In this example, 9 films that contain silicon are compared. Their density of states near the Fermi level and work function were calculated with rVV10, using Quantum ESPRESSO 7.5. The structures were not relaxed in these calculations. They had already been relaxed with PBEsol.

```
crystal         crystal structure    film  DOS within 0.2 eV of the Fermi level (states/eV per atom)  work function (eV)
Ru2SiGe(110)               P4/mmm   6.3 Å                                                       0.59               4.968
IrSi(001)                    Pnma  12.5 Å                                                       0.47               4.952
W3Mo2Si10(100)               C2/m   8.3 Å                                                       0.46               4.621
HfTiSi4(110)                 F222   8.4 Å                                                       0.61               4.343
LaIrSi3(100)                 I4mm   8.5 Å                                                       0.48               4.202
LaRhSi3(100)                 I4mm  12.7 Å                                                       0.37               4.047
ZrSi(010)                    Pnma   7.5 Å                                                       0.48               3.755
CaSi(100)                    Cmcm  13.5 Å                                                       0.51               3.674
TiSi(100)                    Pnma   9.7 Å                                                       0.58               3.247
```

A clear link between work function and density of states near the Fermi level is not apparent in this set of crystals.